Electron affinity, ionisation energy and minimum direct gap across films with (100) faces

CP2K calculations at the rev-vdW-DF2 level gave the electron affinity, ionisation energy and minimum direct gap of the 15 films with (100) faces listed here. Crystal structures come from a prior relaxation with PBEsol.

| crystal | crystal structure | film | electron affinity (eV) | ionisation energy (eV) | minimum direct gap (eV) |
|---|---|---|---|---|---|
| ZnSb2O6(100) | P4_2/mnm | 7.0 Å | 6.90 | 8.43 | 1.544 |
| GaInS2(100) | Pmn2_1 | 3.8 Å | 4.44 | 5.63 | 1.348 |
| Cu2GeTe3(100) | Imm2 | 4.3 Å | 4.08 | 4.56 | 0.477 |
| Cd5TeSe2S2(100) | Imm2 | 4.3 Å | 3.84 | 5.84 | 2.005 |
| SiGe(100) | Iba2 | 6.8 Å, H-capped | 3.79 | 4.39 | 0.883 |
| LiBiTeSe(100) | Pmn2_1 | 4.4 Å | 3.75 | 5.00 | 1.253 |
| PbBrF(100) | P4/nmm | 4.1 Å | 3.59 | 7.03 | 3.526 |
| BaCu2PbO3(100) | – | 13 Å, Pb at the surface | 3.56 | 4.61 | 1.107 |
| BaAl2Te4(100) | I422 | 8.5 Å | 3.51 | 5.50 | 1.994 |
| BaCu2S2(100) | I4/mmm | 7.7 Å | 3.50 | 3.92 | 0.425 |
| ZrHfO4(100) | Pmmn | 3.6 Å | 2.81 | 6.44 | 3.702 |
| BaCaCu2O3(100) | – | 13 Å, Ca at the surface | 2.75 | 4.33 | 1.758 |
| HfO2(100) | P4_2/nmc | 3.6 Å | 2.52 | 6.44 | 3.961 |
| BaSrCu2O3(100) | – | 13 Å, Sr at the surface | 2.48 | 4.11 | 1.946 |
| CsCSN(100) | Pnma | 4.0 Å | 1.76 | 5.67 | 3.918 |

Minimum direct gap and ionisation energy mostly rise together here. One exception: CsCSN(100) has a larger minimum direct gap than ZnSb2O6(100) (3.918 eV against 1.544 eV), while its ionisation energy is lower (5.67 eV against 8.43 eV). BaSrCu2O3(100) and LiBiTeSe(100) also deviate. The minimum direct gap of BaSrCu2O3(100) is larger (1.946 eV against 1.253 eV), but its ionisation energy, 4.11 eV, is lower than the 5.00 eV of LiBiTeSe(100). The 5 crystals that contain copper have a mean minimum direct gap of 1.143 eV, the others one of 2.413 eV. The minimum direct gap ranges from 0.425 eV for BaCu2S2(100) to 3.961 eV for HfO2(100).